## Crystals that contain indium compared by mean nearest-neighbour distance and density of states near the Fermi level

The following table brings together 8 crystals that contain indium, with mean nearest-neighbour distance and density of states near the Fermi level for each, as calculated with r2SCAN in the unnamed program.

| crystal | structure | mean nearest-neighbour distance (Å) | DOS within 0.2 eV of the Fermi level (states/eV per atom) |
|---|---|---|---|
| La2MgInAg4 | P4/mmm | 3.12 | 0.683 |
| AlIn | CsCl type | 3.04 | 0.435 |
| Sc2In | P6_3/mmc | 2.99 | 1.293 |
| In4Se3S | Pm-3m | 2.91 | 0.477 |
| ThInNi | P-62m | 2.85 | 0.508 |
| Ga3InBAs5 | R3m | 2.36 | 0.026 |
| HfIn3N4 | Pm-3m | 2.34 | 0.262 |
| LiIn2TlC2 | P-6m2 | 2.24 | 0.246 |

In most cases, the crystals with the larger mean nearest-neighbour distance are also the ones with the higher density of states near the Fermi level. The comparison between AlIn and ThInNi breaks the pattern. The mean nearest-neighbour distance is 3.04 Å for AlIn and 2.85 Å for ThInNi, but the density of states near the Fermi level of AlIn, 0.435 states/eV per atom, is lower than the 0.508 states/eV per atom found for ThInNi. Ga3InBAs5 has the lowest density of states near the Fermi level in the table (0.026 states/eV per atom), and Sc2In the highest (1.293 states/eV per atom).